# Crystals of the NiAs type compared by lattice parameter a, Fermi velocity and density of states near the Fermi level

Below are 9 crystals of the NiAs type. The lattice parameter a, Fermi velocity and density of states near the Fermi level shown for them are PBEsol results from SIESTA 5.4.2. The mean atomic mass is not a calculated result. It follows directly from the formula.

```
crystal  a (Å)  mean atomic mass (u)  mean Fermi velocity (×10⁵ m/s)  DOS within 0.2 eV of the Fermi level (states/eV per atom)
LuTe     4.000                   151                             4.1                                                       0.78
PdTe     4.181                   117                             5.9                                                       0.51
AgSb     4.411                   115                             8.1                                                       0.43
AsTe     3.977                   101                             8.7                                                       0.59
InS      3.827                    73                             6.6                                                       0.33
LaH      3.483                    70                             3.4                                                       0.66
SiGe     3.780                    50                            11.1                                                       0.36
FeS      3.292                    44                             2.6                                                       1.04
TiS      3.214                    40                             2.8                                                       0.58
```

In the table, AgSb has the largest lattice parameter a. That value is 4.411 Å. At the other end sits TiS, with 3.214 Å. The lattice parameter a and the mean atomic mass tend to move together. A larger lattice parameter a usually comes with a higher mean atomic mass. There can be exceptions.

Not every pair follows this. For AgSb, the lattice parameter a is 4.411 Å, above the 4.000 Å of LuTe. But the mean atomic mass of AgSb is 115 u, which is lower than the 151 u of LuTe. Take the 3 crystals that contain sulfur as one group. Their lattice parameter a averages 3.444 Å. Everything else averages 3.972 Å. LuTe and AsTe almost match in lattice parameter a: 4.000 Å against 3.977 Å. In mean atomic mass they differ clearly: 151 u against 101 u.